# Crystals that contain aluminium: calculated basal-plane product of resistivity and mean free path and Poisson's ratio

For 10 crystals that contain aluminium, the basal-plane product of resistivity and mean free path and Poisson's ratio were calculated with r2SCAN in the unnamed plane-wave code and are given in the table.

```
crystal	structure	basal-plane product of resistivity and mean free path (×10⁻¹⁶ Ω m²)	Poisson's ratio
BaAlGa	P-6m2	20.128	0.215
AlCo	CsCl type	19.552	0.226
Al2RhRu	P4/mmm	10.104	0.260
TiTaAl2	P4/mmm	9.873	0.267
AlRu2Si	P4/mmm	9.095	0.273
Al2NiCu	P4/mmm	10.188	0.291
TiAlMo2	P4/mmm	18.469	0.291
Al2NiRh	P4/mmm	11.586	0.298
AlCuIrRu	P4mm	7.812	0.305
AlRh	P3m1	5.817	0.311
```

As a tendency, the basal-plane product of resistivity and mean free path and the Poisson's ratio move in opposite directions. TiAlMo2 and Al2RhRu are one exception to this tendency: TiAlMo2 has the larger basal-plane product of resistivity and mean free path (18.469 ×10⁻¹⁶ Ω m² against 10.104 ×10⁻¹⁶ Ω m²), yet its Poisson's ratio is higher (0.291 against 0.260). The values of basal-plane product of resistivity and mean free path span from 20.128 ×10⁻¹⁶ Ω m² for BaAlGa down to 5.817 ×10⁻¹⁶ Ω m² for AlRh. Averaged over the 3 crystals that contain ruthenium, the basal-plane product of resistivity and mean free path is 9.004 ×10⁻¹⁶ Ω m². The remaining crystals average 13.659 ×10⁻¹⁶ Ω m².